### Calculated density of states near the Fermi level and substitution energy of bromine-doped crystals

In this table you will find 15 bromine-doped crystals. I computed their density of states near the Fermi level and substitution energy with r2SCAN+D3(BJ), running VASP 6.6.1.

```
crystal	crystal structure	defect	DOS within 0.4 eV of the Fermi level (states/eV per atom)	substitution energy (eV)
AuSe	C2/m	Br-doped, cell of 24 atoms	0.18	0.29
NbW2MoS8	Pmm2	Br-doped, cell of 48 atoms	0.19	0.73
PdPt5Se12	C2/m	Br-doped, cell of 36 atoms	0.19	0.20
TaPt3Se4S4	P3m1	Br-doped, cell of 36 atoms	0.19	-0.09
HfSiTe	P4/nmm	Br-doped, cell of 24 atoms	0.22	-0.66
Sn2TeSeS2	Cm	Br-doped, cell of 24 atoms	0.22	-0.33
W3MoTe4S4	Pm	Br-doped, cell of 24 atoms	0.26	0.89
TaReMo2S8	Pmm2	Br-doped, cell of 24 atoms	0.27	0.14
NbW3Se6S2	P3m1	Br-doped, cell of 36 atoms	0.29	1.02
MoTeSe	Pm	Br-doped, cell of 24 atoms	0.29	-0.35
Ta2CuS4	P3m1	Br-doped, cell of 28 atoms	0.29	1.13
TaWS4	P-3m1	Br-doped, cell of 36 atoms	0.30	-0.04
Pt4Te7S	P3m1	Br-doped, cell of 36 atoms	0.37	0.66
PtTe	R-3m	Br-doped, cell of 28 atoms	0.42	0.34
NbSe2	P-6m2	Br-doped, cell of 36 atoms	0.71	-0.63
```

Knowing the density of states near the Fermi level of a crystal in this table tells us little about its substitution energy. If we sort the table by density of states near the Fermi level, Br-doped AuSe comes at one end with 0.18 states/eV per atom and Br-doped NbSe2 at the other with 0.71 states/eV per atom. All defects here carry no charge. Their energies assume that atoms are exchanged with the pure elements.